Point defects in crystals that contain germanium compared by maximum gap near the Fermi level and maximum atomic spin moment

This table contains calculated values of maximum gap near the Fermi level and maximum atomic spin moment for 9 point defects in crystals that contain germanium. All calculations were done in VASP 6.6.1 using RPBE. Before the calculations, the structures were relaxed using PBE.

| crystal | crystal structure | defect | max. gap near the Fermi level (eV) | max. spin moment of an atom (μB) |
|---|---|---|---|---|
| SiGe2PbO8 | C2 | 6.25% N | 1.9 | 0.643 |
| SiGe3O8 | P2 | F interstitial, cell of 25 atoms | 0.9 | 0.506 |
| Zr2SiGeO8 | I-4 | Zr vacancy (site 1 of 2), cell of 23 atoms | 3.4 | 0.504 |
| GeSe2 | I-42d | P-doped, cell of 24 atoms | 1.0 | 0.335 |
| Ge2SiN4 | Cc | N interstitial, cell of 29 atoms | 0.5 | 0.321 |
| Si5GeN8 | I-4 | Sb-doped, cell of 28 atoms | 1.3 | 0.181 |
| Si2GeO6 | C2 | In-doped, cell of 36 atoms | 4.0 | 0.168 |
| GeSb2Te2Se2 | – | Ge-on-Sb antisite (next to 6 Te), sheet, cell of 28 atoms | 0.7 | 0.125 |
| SiGeS4 | I-4 | B-doped, cell of 30 atoms | 2.2 | 0.109 |

No clear relation between the maximum gap near the Fermi level and the maximum atomic spin moment can be seen in this table. Averaged over the 4 crystals that contain oxygen, the maximum gap near the Fermi level is 2.5 eV, compared with 1.1 eV for the remaining crystals. In-doped Si2GeO6 has the largest maximum gap near the Fermi level (4.0 eV) and the N interstitial in Ge2SiN4 the smallest (0.5 eV).